### Silicon vacancies in crystals that contain carbon compared by defect formation energy and maximum shift of a host atom

Calculations with SevenNet-0 in SevenNet 0.13.0 provided the defect formation energy and maximum shift of a host atom of 10 silicon vacancies in crystals that contain carbon, which are summarized in the table below.

\begin{tabular}{lrrrr}
\hline
crystal & crystal structure & defect & defect formation energy (eV) & max. shift of a host atom (Å) \\
\hline
Si4SnC5 & P3m1 & Si vacancy (site 1 of 4), cell of 29 atoms & 8.174 & 0.23 \\
SiC & wurtzite & Si vacancy, +1.5\% biaxial strain in the (0001) plane, cell of 35 atoms & 7.055 & 0.26 \\
Ta3SiC4 & P-43m & Si vacancy, cell of 31 atoms & 4.470 & 0.49 \\
SiSnC2 & P3m1 & Si vacancy (site 1 of 3), cell of 35 atoms & 7.188 & 0.45 \\
WSiC2 & P6\_3mc & Si vacancy, cell of 31 atoms & 5.304 & 0.41 \\
NbWSi2C4 & P3m1 & Si vacancy (site 1 of 2), cell of 31 atoms & 7.450 & 0.18 \\
Si6GeC5 & Cm & Si vacancy (site 4 of 6), cell of 23 atoms & 1.127 & 0.41 \\
NbSi5C6 & P3m1 & Si vacancy (site 5 of 5), cell of 47 atoms & 7.208 & 0.17 \\
Si5GeC6 & P3m1 & Si vacancy (site 3 of 5), cell of 47 atoms & 8.181 & 0.17 \\
SiGePbC & R3m & Si vacancy, cell of 27 atoms & -0.070 & 2.36 \\
\hline
\end{tabular}

When the crystals are compared pairwise, the one with the higher defect formation energy mostly has the smaller maximum shift of a host atom. Not every pair follows the rule. For the Si vacancy in Si4SnC5 the defect formation energy is 8.174 eV and for the Si vacancy in NbSi5C6 it is 7.208 eV, yet the maximum shift of a host atom of the Si vacancy in Si4SnC5 (0.23 Å) is larger than that of the Si vacancy in NbSi5C6 (0.17 Å). The defects are treated as neutral. Atoms added or removed are exchanged with the pure elements, and the energies are given on that basis.